## Formation energy and volume per atom in a set of crystals of four elements

Below are 12 crystals of four elements. Their formation energy and volume per atom come from PBE calculations carried out in VASP 6.6.1.

| crystal | formation energy (eV/atom) | volume per atom (Å³) |
|---|---|---|
| Li2GaInO4 (P-6m2) | -1.680 | 12.6 |
| ZrHf3C2N2 (P4mm) | -1.427 | 12.2 |
| MgZnCd2O4 (Pmmm) | -1.390 | 12.1 |
| Ti2V2CN3 (Pmm2) | -1.227 | 9.3 |
| ZrHfRuN3 (P-3m1) | -0.995 | 11.2 |
| Al12Sb2As9P (Pm) | -0.426 | 24.3 |
| ZrHfRu3N5 (Imm2) | -0.387 | 10.9 |
| DyFe8NiSi2 (I4_1/amd) | -0.256 | 12.8 |
| Ca3FeCu2Pb3 (Imm2) | -0.191 | 23.9 |
| Ga2Ni2Cu9Sb (Amm2) | -0.050 | 12.9 |
| Cs4InAgH8 (Cmmm) | 0.051 | 27.6 |
| HfHgSbN (P3m1) | 0.225 | 26.0 |

The largest volume per atom belongs to Cs4InAgH8, at 27.6 Å³. The smallest belongs to Ti2V2CN3, at 9.3 Å³. A larger volume per atom tends to go with a higher formation energy in this table. Li2GaInO4 and ZrHfRu3N5 go against this tendency: Li2GaInO4 has the larger volume per atom (12.6 Å³ against 10.9 Å³), yet its formation energy, -1.680 eV/atom, is lower than that of ZrHfRu3N5, -0.387 eV/atom. A mean volume per atom of 11.4 Å³ holds for the 3 crystals that contain zirconium, against 17.9 Å³ for the rest.

With PBE, calculated volumes are usually slightly too large, and the densities correspondingly slightly too low.